In this round I calculated change in volume per atom, distance to the site's neighbours and maximum atomic spin moment for 9 bismuth-doped crystals using VASP 6.6.1 with r2SCAN, and I list the values here.

| crystal | crystal structure | defect | change in volume (%) | mean distance to neighbours (Å) | max. spin moment of an atom (μB) |
|---|---|---|---|---|---|
| CaSiO3 | cubic perovskite | Bi-doped, cell of 40 atoms | 9.10 | 2.04 | 0.294 |
| Si3Ge3N8 | C2 | Bi-doped, cell of 28 atoms | 6.26 | 2.17 | 0.195 |
| ZrGeO4 | I4_1/a | Bi-doped, cell of 24 atoms | 5.61 | 2.10 | 0.184 |
| Sr3GeO5 | P-43m | Bi-doped, cell of 36 atoms | 3.88 | 2.09 | 0.174 |
| GeSnO4 | I-4m2 | Bi-doped, cell of 30 atoms | 3.07 | 2.17 | 0.189 |
| Al2CdSe4 | I-4 | Bi-doped, cell of 35 atoms | 2.78 | 2.89 | 0.321 |
| HfSiC2 | R3m | Bi-doped, +2.25% biaxial strain in the (0001) plane, cell of 28 atoms | 1.25 | 2.29 | 0.071 |
| Pb3O4 | Pbam | Bi-doped, cell of 28 atoms | 1.05 | 2.27 | 0.154 |
| Sr2ZnN2 | I4/mmm | Bi-doped, cell of 25 atoms | −0.82 | 2.75 | 0.256 |

- As far as I can see, the change in volume per atom tends to run against the distance to the site's neighbours: where the distance to the site's neighbours is larger, the change in volume per atom is usually smaller.
- The trend fails for Bi-doped Si3Ge3N8 and Bi-doped Sr3GeO5. Bi-doped Si3Ge3N8 leads in distance to the site's neighbours, 2.17 Å to 2.09 Å, and yet its change in volume per atom of 6.26 % is larger than the 3.88 % of Bi-doped Sr3GeO5.
- I find the largest distance to the site's neighbours for Bi-doped Al2CdSe4, at 2.89 Å, and the smallest distance to the site's neighbours for Bi-doped CaSiO3, at 2.04 Å.